For 16 crystals of space group P4/mmm, the formation energy, volume per atom and net spin moment per atom were calculated with PBE using VASP, and the results are given in the following table. The mean atomic mass did not come from the calculations. It was obtained directly from the formula of each crystal.

\begin{tabular}{lrrrr}
\hline
crystal & mean atomic mass (u) & formation energy (eV/atom) & volume per atom (Å³) & net moment per atom (μB) \\
\hline
Ba2TiVO6 & 46.95 & -2.90 & 12.7 & 0.1 \\
Y2VCrO6 & 37.67 & -2.61 & 11.2 & 0.4 \\
LaYFe2O6 & 43.55 & -2.29 & 11.2 & 0.6 \\
Sr2MnFeO6 & 38.20 & -2.12 & 11.4 & 0.7 \\
Sr2MnPtO6 & 52.13 & -1.78 & 12.3 & 0.3 \\
Y4Ga16Co3 & 71.65 & -0.51 & 17.6 & 0.0 \\
CsCaMn4As4 & 69.24 & -0.47 & 22.1 & 0.0 \\
CeLuSn6 & 128.42 & -0.43 & 26.1 & 0.1 \\
Y5Co4Rh11C4 & 77.51 & -0.40 & 14.2 & 0.0 \\
HfGa3Ni12 & 68.25 & -0.35 & 11.8 & 0.1 \\
V2FeRu & 64.70 & -0.21 & 12.8 & 0.3 \\
TaGa3Co12 & 68.58 & -0.10 & 11.7 & 0.8 \\
Mn6Ni2CN & 47.30 & -0.07 & 11.3 & 1.7 \\
Fe4CoNi2Pt & 74.35 & 0.00 & 12.3 & 1.8 \\
Fe2Rh2N & 66.30 & 0.05 & 12.0 & 1.3 \\
NiAg & 83.28 & 0.28 & 14.2 & 0.1 \\
\hline
\end{tabular}

With almost the same mean atomic mass (69.24 u against 68.58 u), CsCaMn4As4 and TaGa3Co12 still differed markedly in volume per atom (22.1 Å³ against 11.7 Å³). A larger volume per atom was usually found in the crystals whose mean atomic mass was higher. One exception was TaGa3Co12, whose mean atomic mass of 68.58 u was higher than the 46.95 u of Ba2TiVO6, while its volume per atom, 11.7 Å³, was smaller than that of Ba2TiVO6, 12.7 Å³. Whether every one of these crystals could be synthesised was not addressed by the calculations. Some were known only as hypothetical structures.